Table of maximum gap near the Fermi level, distance to the site's neighbours and maximum atomic spin moment for point defects in crystals that contain manganese

The table below lists the maximum gap near the Fermi level, distance to the site's neighbours and maximum atomic spin moment of 10 point defects in crystals that contain manganese, all calculated with PBEsol in GPAW 26.7.0.

```
crystal   crystal structure                      defect  max. gap near the Fermi level (eV)  mean distance to neighbours (Å)  max. spin moment of an atom (μB)
MnF2               P4_2/mnm  Fe-doped, cell of 24 atoms                               1.165                            2.084                              4.42
RbMnF3     cubic perovskite  Cr-doped, cell of 40 atoms                               0.925                            2.085                              4.38
KMnF3      cubic perovskite  Cu-doped, cell of 40 atoms                               1.656                            2.117                              4.37
MnGeO3                  R-3  Bi-doped, cell of 40 atoms                               0.729                            2.290                              4.26
MnZnS2                 P3m1  Sn-doped, cell of 36 atoms                               0.316                            2.694                              4.20
MnSe                   R-3m  Te-doped, cell of 28 atoms                               0.269                            2.805                              3.97
Na6MnTe4             P6_3mc                    12.5% Sb                               0.796                            2.597                              3.97
K2MnS2                 Ibam                    12.5% Ba                               0.617                            3.363                              3.92
MnS                    R-3m  Cu-doped, cell of 28 atoms                               0.203                            2.474                              3.92
CsKMnH6               F-43m  Cr-doped, cell of 36 atoms                               2.084                            1.696                              3.00
```

There is a tendency for a larger distance to the site's neighbours to go with a smaller maximum gap near the Fermi level. It is a tendency, not a strict rule. An example that does not fit is K2MnS2 with 12.5% Ba, whose distance to the site's neighbours of 3.363 Å is larger than the 2.474 Å of Cu-doped MnS, while its maximum gap near the Fermi level, at 0.617 eV, is larger than the 0.203 eV of Cu-doped MnS.

K2MnS2 with 12.5% Ba has the largest distance to the site's neighbours in the table, at 3.363 Å. The smallest distance to the site's neighbours belongs to Cr-doped CsKMnH6, at 1.696 Å. Averaged over the 3 crystals that contain sulfur, the distance to the site's neighbours is 2.844 Å. For the remaining crystals the mean is 2.239 Å.